We calculate the mean nearest-neighbour distance and density of 19 crystals that contain strontium with PBEsol+D3, running SIESTA, and collect the results in this table. The mean atomic mass does not come from the calculations. It follows directly from the formula.

```
crystal                    mean nearest-neighbour distance (Å)  mean atomic mass (u)  density (g/cm³)
SrCaO4 (I422)                                            1.838                 31.95              4.3
SrCd2P2 (P-3m1)                                          2.695                 74.88              5.5
Sr2Au2AsP (P-6m2)                                        2.770                112.51              8.2
Sr2Sb2S3O2 (C2/m)                                        2.337                 60.77              4.8
BaSrCl4 (P4/mmm)                                         3.035                 61.12              3.4
BaSrCd4P4 (C2/m)                                         2.708                 79.85              5.7
SrSiO3 (cubic perovskite)                                1.977                 32.74              5.6
SrF2 (fluorite)                                          2.494                 41.87              4.4
SrCO3 (R-3c)                                             1.540                 29.53              3.5
BaSrO4 (I422)                                            1.897                 48.16              5.4
SrMgO4 (I422)                                            1.810                 29.32              4.3
SrSe (rock salt)                                         3.086                 83.30              4.7
SrCaS2 (P4/mmm)                                          2.893                 47.95              3.3
SrBiIO2 (Cmcm)                                           2.533                 91.10              6.9
Sr2AuSb (Heusler)                                        3.351                123.49              7.1
SrGaSiH (P3m1)                                           2.098                 46.61              4.3
SrO (rock salt)                                          2.551                 51.81              5.2
BaSrO4 (Cmmm)                                            1.859                 48.16              5.4
SrMgSe2 (R-3m)                                           2.848                 67.47              4.6
```

The table's highest density belongs to Sr2Au2AsP (8.2 g/cm³), its lowest to SrCaS2 (3.3 g/cm³). The density and the mean atomic mass tend to rise together: a higher density usually comes with a higher mean atomic mass. SrSiO3 breaks the pattern relative to BaSrCl4. Its density is higher (5.6 g/cm³ against 3.4 g/cm³), while its mean atomic mass is lower (32.74 u against 61.12 u). Although its atoms are heavier, BaSrCl4 is less dense than SrSiO3, because each atom takes up more room: 29.5 Å³ against 9.7 Å³.